Crystals that contain antimony: volume per atom and formation energy

Here we list volume per atom and formation energy for 12 crystals that contain antimony. The calculations used WC and were run in GPAW. The mean atomic mass is not a calculated result. It follows from the formula.

```
crystal             volume per atom (Å³)  mean atomic mass (u)  formation energy (eV/atom)
AlBSbAs (R3m)                       20.5                 58.62                        0.35
CdSnSb2 (I-42d)                     34.0                118.66                        0.00
ZnCdSn2Sb4 (I-4)                    32.4                112.78                       -0.01
AlSb (Cmcm)                         23.0                 74.37                       -0.01
In2SbAs (P3m1)                      31.2                106.58                       -0.11
AlIn2Sb2P (I-4m2)                   29.3                 88.52                       -0.12
AlIn2Sb2As (I-4m2)                  30.4                 95.84                       -0.13
GaIn3Sb2As2 (Cm)                    29.7                100.94                       -0.14
Ga3SbAs2 (P3m1)                     24.9                 80.13                       -0.22
Al3Sb2P (I-4m2)                     25.9                 59.24                       -0.24
KHgSb (P6_3mc)                      38.7                120.48                       -0.29
LiSbS2 (P4/mmm)                     19.5                 48.21                       -0.70
```

KHgSb has the largest volume per atom in the table, 38.7 Å³. LiSbS2 has the smallest volume per atom, 19.5 Å³. Sorting by volume per atom roughly sorts by mean atomic mass too. Crystals with a larger volume per atom mostly have a higher mean atomic mass. AlIn2Sb2As is an exception. Its volume per atom is larger than that of GaIn3Sb2As2 (30.4 Å³ against 29.7 Å³). Yet its mean atomic mass is lower: 95.84 u against 100.94 u.